Calculations with WC, carried out in SIESTA, provided the density, minimum direct gap and formation energy of the 11 crystals that contain aluminium given in the table.

```
crystal      structure  density (g/cm³)  minimum direct gap (eV)  formation energy (eV/atom)
AlIn5N6           P31m            6.414                     0.29                      -0.367
TaAlO4            C2/m            6.356                     4.40                      -3.056
ScAlIn2O6           R3            5.763                     2.77                      -2.574
Zn2AlInO5     P6_3/mmc            5.664                     1.71                      -2.013
AlCuTe2         Pmn2_1            5.198                     0.23                      -0.169
AlGa2N3         P6_3mc            5.144                     2.47                      -1.068
AlCuSe2          I-42d            4.694                     1.02                      -0.574
Al4In2As3P3         Cm            3.837                     1.52                      -0.415
LiAlGeO4           I-4            3.280                     4.12                      -2.296
Al4GaAsP4          R3m            2.949                     1.74                      -0.527
Al6AsP5           C222            2.560                     1.41                      -0.572
```

Where the minimum direct gap is larger, the formation energy is mostly lower. An exception to this trend is Al4In2As3P3: its minimum direct gap is larger than that of AlCuSe2 (1.52 eV vs 1.02 eV), yet its formation energy is higher (-0.415 eV/atom vs -0.574 eV/atom). Averaged over the 4 crystals that contain oxygen, the formation energy is -2.485 eV/atom. For the other crystals, the average is -0.527 eV/atom. The formation energy is highest for AlCuTe2 (-0.169 eV/atom) and lowest for TaAlO4 (-3.056 eV/atom).

It should be kept in mind that these calculations give no indication of whether all of the crystals can be prepared. Some of them exist only on paper.